Poisson's ratio, minimum optical phonon frequency and transverse speed of sound for a set of crystals of space group P4_2/mnm

The table below lists the Poisson's ratio, minimum optical phonon frequency and transverse speed of sound of 6 crystals of space group P4_2/mnm, as calculated with PBE in VASP.

| crystal | Poisson's ratio | min. optical phonon at Γ (cm⁻¹) | transverse speed of sound (km/s) |
|---|---|---|---|
| TiO2 | 0.2763 | -91.4 | 5.13 |
| ZnO | 0.3694 | 54.4 | 2.57 |
| Li3AgO3 | 0.3010 | 88.8 | 2.96 |
| SnO2 | 0.2892 | 110.3 | 3.56 |
| GeO2 | 0.2482 | 150.9 | 4.54 |
| SiO2 | 0.2010 | 223.3 | 6.98 |

The minimum optical phonon frequency ranges from -91.4 cm⁻¹ for TiO2 to 223.3 cm⁻¹ for SiO2. If the crystals are compared pairwise, the one with the higher minimum optical phonon frequency mostly has the lower Poisson's ratio.

An exception to this is found in Li3AgO3 and TiO2. The minimum optical phonon frequency of Li3AgO3 is higher (88.8 cm⁻¹ against -91.4 cm⁻¹), yet its Poisson's ratio is higher, at 0.3010 compared with 0.2763. For SiO2 223.3 cm⁻¹, GeO2 150.9 cm⁻¹, SnO2 110.3 cm⁻¹, the minimum optical phonon frequency is seen to fall with each step down the group of the element that is varied. A negative value in the phonon frequency column is to be read as an imaginary frequency. Such a frequency shows that the structure, as given, is not stable.